## Table of gap between filled and empty levels and maximum atomic spin moment for point defects in crystals that contain oxygen

The table below gives calculated gap between filled and empty levels and maximum atomic spin moment for 11 point defects in crystals that contain oxygen, obtained with PBEsol as implemented in VASP. Before these calculations, all geometries had been optimised using PBE.

```
crystal,crystal structure,defect,gap between filled and empty levels (eV),max. spin moment of an atom (μB)
Li2MgMn3O8,R-3m,"Li-on-Mn antisite, cell of 28 atoms",0.000,2.749
La4Ti3O12,R-3,"Hf-doped, cell of 38 atoms",0.000,0.298
Zr3HfO8,I-42m,"Zr vacancy (site 1 of 2), cell of 23 atoms",0.000,0.043
BaZrO3,I4/mcm,"La-doped, cell of 30 atoms",0.000,0.165
InHO2,Pmn2_1,"In vacancy, cell of 31 atoms",0.022,0.558
LaYNb2O8,C2,"Nb interstitial, cell of 25 atoms",0.103,0.395
LaYAl2O6,Imm2,"Hg-doped, cell of 40 atoms",0.110,0.203
Li2PdO2,Immm,"F-doped, cell of 45 atoms",0.142,0.294
Ba2LaTaO6,R-3,8.33% N,0.258,0.499
Mg2C2S3O3,C2,"N-doped, cell of 30 atoms",0.280,0.351
La2YAlO6,R-3,8.33% N,0.406,0.495
```

Across these entries, maximum atomic spin moment does not follow gap between filled and empty levels in any obvious way.